# The mean nearest-neighbour distance and minimum direct gap of films with (10-11) faces, calculated

The table gives mean nearest-neighbour distance and minimum direct gap for 10 films with (10-11) faces, calculated with PBE in the unnamed plane-wave code.

| crystal | crystal structure | film | mean nearest-neighbour distance (Å) | minimum direct gap (eV) |
|---|---|---|---|---|
| LiNbO3(10-11) | – | 9 Å, O at the surface | 1.889 | 3.8 |
| NaNbO3(10-11) | R-3 | 4.5 Å | 1.939 | 3.9 |
| Li2Nb2SeO5(10-11) | – | 9 Å, Se at the surface | 1.966 | 2.2 |
| Al2O3(10-11) | R-3c | 9.9 Å | 1.807 | 3.7 |
| Ca2Zn3SnSb4(10-11) | – | 14 Å, Sn at the surface | 2.838 | 0.4 |
| Li2Nb2SO5(10-11) | – | 9 Å, S at the surface | 1.951 | 2.6 |
| Ca2MgZn3Sb4(10-11) | – | 14 Å, Mg at the surface | 2.805 | 0.5 |
| Ca2Zn3CdSb4(10-11) | – | 14 Å, Cd at the surface | 2.789 | 0.5 |
| CaZn2Sb2(10-11) | P-3m1 | 13.8 Å | 2.769 | 0.5 |
| TiO2(10-11) | P3_121 | 3.9 Å | 1.878 | 2.6 |

The smallest minimum direct gap is that of Ca2Zn3SnSb4(10-11), 0.4 eV. The largest is that of NaNbO3(10-11), 3.9 eV. On the whole, the mean nearest-neighbour distance is smaller where the minimum direct gap is larger. One exception: NaNbO3(10-11) has a larger minimum direct gap than Al2O3(10-11), 3.9 eV against 3.7 eV, but a larger mean nearest-neighbour distance, 1.939 Å against 1.807 Å.